**A look at volume per atom, effective hole mass, minimum direct gap and formation energy in crystals that contain gallium**

Collected below are 14 crystals that contain gallium and their volume per atom, effective hole mass, minimum direct gap and formation energy, each value the result of an SCAN calculation in VASP 6.6.1.

| crystal | structure | volume per atom (Å³) | hole mass (mₑ) | minimum direct gap (eV) | formation energy (eV/atom) |
|---|---|---|---|---|---|
| GaBN2 | R3m | 8.60 | 0.56 | 3.709 | -0.589 |
| ScAlGaN3 | I4mm | 9.79 | 0.36 | 1.234 | -1.208 |
| Al3Ga2In3N8 | Pm | 12.41 | 0.52 | 1.500 | -0.758 |
| Sc2AlGaN4 | I-4 | 12.59 | 2.59 | 3.289 | -1.449 |
| Y3Al3Ga2N8 | Pm | 13.15 | 1.49 | 2.296 | -1.301 |
| GaB3P4 | P-43m | 13.56 | 0.25 | 0.715 | -0.271 |
| YGa2InN4 | I-4 | 13.86 | 1.31 | 1.871 | -0.703 |
| KGaF4 | I-4m2 | 15.35 | 3.74 | 6.091 | -2.872 |
| Ga2AsP | Pmn2_1 | 21.40 | 0.18 | 1.143 | -0.400 |
| AlGa2As2P | P3m1 | 21.88 | 0.17 | 1.337 | -0.488 |
| AlGa2In2P5 | R3m | 22.35 | 0.25 | 1.254 | -0.431 |
| Ga2CdS4 | I-4 | 22.68 | 0.53 | 2.685 | -0.816 |
| Ga5SbAs2P2 | Imm2 | 22.78 | 0.12 | 0.661 | -0.325 |
| GaAgHg2S4 | Pmn2_1 | 23.49 | 0.23 | 0.506 | -0.385 |

KGaF4 tops the list for minimum direct gap with 6.091 eV, while GaAgHg2S4 comes last with 0.506 eV. By and large, the larger the effective hole mass, the larger the minimum direct gap. The tendency has exceptions, among them GaB3P4 and AlGa2As2P. Although the effective hole mass of GaB3P4 is larger, at 0.25 mₑ against 0.17 mₑ, its minimum direct gap is smaller: 0.715 eV against 1.337 eV.